We calculate the formation energies of 10 crystals of three elements with PBEsol, running GPAW 26.7.0, and collect the results in this table. The calculations do not produce the mean atomic mass. We compute it from the formula.

| crystal | formation energy (eV/atom) | mean atomic mass (u) |
|---|---|---|
| Au2PdSn (Heusler) | -0.160 | 154.8 |
| Ge3PbTe4 (Pm-3m) | -0.104 | 116.9 |
| WSb2Se6 (Aea2) | -0.056 | 100.1 |
| NbGa6W2 (C222) | -0.002 | 97.7 |
| Ni8WMo (P4/m) | -0.120 | 74.9 |
| Ag4Cl3F (P4/mmm) | -0.519 | 69.6 |
| Al4AgAu (Cccm) | -0.130 | 68.8 |
| TiAl4Mo (P2/c) | -0.234 | 42.0 |
| LuScF6 (P2/m) | -3.900 | 41.7 |
| ZrTiO4 (P2_1/m) | -3.195 | 33.8 |

NbGa6W2 has the highest formation energy in the table, at -0.002 eV/atom, and LuScF6 has the lowest, at -3.900 eV/atom. Crystals with a higher formation energy mostly have a higher mean atomic mass as well. Compare NbGa6W2 with Au2PdSn: NbGa6W2 has a higher formation energy (-0.002 eV/atom against -0.160 eV/atom), and still its mean atomic mass is lower (97.7 u against 154.8 u).